Crystals that contain tellurium: density of states near the Fermi level and mean nearest-neighbour distance

This page collects 10 crystals that contain tellurium together with their density of states near the Fermi level and mean nearest-neighbour distance, which we calculated with r2SCAN+D3(BJ) using GPAW 26.7.0.

| crystal | DOS within 0.2 eV of the Fermi level (states/eV per atom) | mean nearest-neighbour distance (Å) |
|---|---|---|
| VReTe3S (P3m1) | 0.968 | 2.58 |
| TaTeS (R3m) | 0.921 | 2.57 |
| TaReTe2S2 (P3m1) | 0.747 | 2.53 |
| NbMoTeSe3 (P3m1) | 0.521 | 2.59 |
| VPt2Te3Se3 (P3m1) | 0.399 | 2.59 |
| PtTe2 (CdI2 type) | 0.388 | 2.70 |
| ZrSnTe4 (P-3m1) | 0.240 | 2.92 |
| HfSnTe2S2 (P2/m) | 0.152 | 2.68 |
| PdPtTe2S2 (Pm) | 0.145 | 2.50 |
| TiPtTeSe3 (Pm) | 0.123 | 2.50 |

The density of states near the Fermi level does not follow the mean nearest-neighbour distance in any recognisable pattern across this set. Although the mean nearest-neighbour distance of VReTe3S (2.58 Å) is almost equal to that of VPt2Te3Se3 (2.59 Å), the two crystals differ markedly in density of states near the Fermi level: 0.968 states/eV per atom against 0.399 states/eV per atom. The 4 crystals that contain platinum have a mean density of states near the Fermi level of 0.264 states/eV per atom, while the others average 0.592 states/eV per atom. The highest density of states near the Fermi level in the table belongs to VReTe3S (0.968 states/eV per atom), and the lowest to TiPtTeSe3 (0.123 states/eV per atom).